Listed are 11 crystals of space group P-6m2 that contain nitrogen with their density, longitudinal speed of sound and Debye temperature, as calculated with SevenNet-0 in SevenNet.

\begin{tabular}{lrrr}
\hline
crystal & density (g/cm³) & longitudinal speed of sound (km/s) & elastic Debye temperature (K) \\
\hline
ZrHf3N4 & 11.967 & 5.9 & 438.7 \\
Ta3Nb2N5 & 12.045 & 6.7 & 531.8 \\
ZnSiN2 & 4.889 & 7.3 & 492.7 \\
TaNb5N6 & 9.255 & 6.8 & 465.5 \\
Ta3V2N5 & 11.636 & 5.7 & 393.1 \\
Zr3MoN4 & 7.582 & 6.7 & 475.5 \\
ZrHfN2 & 10.312 & 6.2 & 465.7 \\
TiV2CN2 & 5.548 & 7.6 & 446.2 \\
TiMo2CN2 & 7.483 & 7.7 & 558.8 \\
HfTiN2 & 9.856 & 6.7 & 527.4 \\
WMo3N4 & 10.688 & 6.9 & 487.9 \\
\hline
\end{tabular}

In most cases, the density decreases as the longitudinal speed of sound increases. The trend does not hold for WMo3N4 and Zr3MoN4. With 6.9 km/s against 6.7 km/s, the longitudinal speed of sound of WMo3N4 is higher, while its density, 10.688 g/cm³ against 7.582 g/cm³, is higher. The highest density is found for Ta3Nb2N5 and the lowest density for ZnSiN2, at 12.045 g/cm³ and 4.889 g/cm³.